Crystals of three elements: calculated maximum atomic spin moments

For 12 crystals of three elements I calculated the maximum atomic spin moments with rSCAN, running the calculations in VASP. The results are in the table that follows. For the structures themselves I relied on a prior relaxation with PBE. The mean atomic mass is given by the formula and does not depend on the calculations.

| crystal | mean atomic mass (u) | max. spin moment of an atom (μB) |
|---|---|---|
| Gd2Se2S (P-6m2) | 100.90 | 6.8 |
| LuMn2Sb2 (P-3m1) | 105.67 | 4.1 |
| YMnO3 (P6_3/mmc) | 38.37 | 3.8 |
| LiMnO2 (Pmmn) | 23.47 | 3.6 |
| VMnO4 (P2_1/c) | 28.31 | 3.2 |
| FeCoNi2 (Cmmm) | 58.04 | 3.0 |
| NaCrO2 (R-3m) | 26.75 | 2.9 |
| LiCo6Bi4 (P-6m2) | 108.77 | 1.7 |
| IrMoO4 (Cmmm) | 58.69 | 1.2 |
| LiCo6B4 (P-6m2) | 36.71 | 1.0 |
| LaCeCl6 (P-6) | 61.47 | 1.0 |
| GaCuO2 (P3m1) | 41.32 | 0.2 |

If I sort the crystals by maximum atomic spin moment, the mean atomic masses show no clear pattern along the list. Of all the crystals here, Gd2Se2S has the largest maximum atomic spin moment (6.8 μB), while GaCuO2 has the smallest (0.2 μB).